**Crystals of four elements: band gap and mean nearest-neighbour distance**

For 17 crystals of four elements, the band gap and mean nearest-neighbour distance were calculated with LAK in VASP and are given below.

| crystal | structure | band gap (eV) | mean nearest-neighbour distance (Å) |
|---|---|---|---|
| HfNb3Si3Ge | Pm | 0.000 | 2.55 |
| Zr2Ti2NbN5 | Immm | 0.000 | 2.21 |
| HfTa2WC4 | R3m | 0.000 | 2.24 |
| Hf2Ti2VN5 | R-3m | 0.000 | 2.17 |
| CoPtRuSi6 | Imm2 | 0.000 | 2.33 |
| TiTaNb2Re4 | P2/m | 0.000 | 2.73 |
| TiTaSiGe | Pm | 0.000 | 2.55 |
| BaAl2SnO6 | P4/mmm | 0.000 | 2.02 |
| Sr2RuBiO6 | Fm-3m | 0.708 | 2.20 |
| ZnCu2GeS4 | I-42m | 0.888 | 2.30 |
| Zn3CdSeS3 | Amm2 | 1.856 | 2.42 |
| CsCdBr2Cl | P4/mmm | 1.988 | 2.95 |
| Ba2NiMoO6 | Fm-3m | 2.336 | 2.15 |
| Mg3CdSeS3 | Amm2 | 2.784 | 2.49 |
| Mg3ZnSe2S2 | P3m1 | 3.004 | 2.47 |
| NaLaZr2O6 | I-42m | 4.279 | 2.20 |
| La2ScAlO6 | R-3 | 5.047 | 2.05 |

The band gap does not follow the mean nearest-neighbour distance in any clear way. With almost equal mean nearest-neighbour distances, 2.21 Å and 2.20 Å, Zr2Ti2NbN5 and NaLaZr2O6 still differ clearly in band gap: 0.000 eV against 4.279 eV.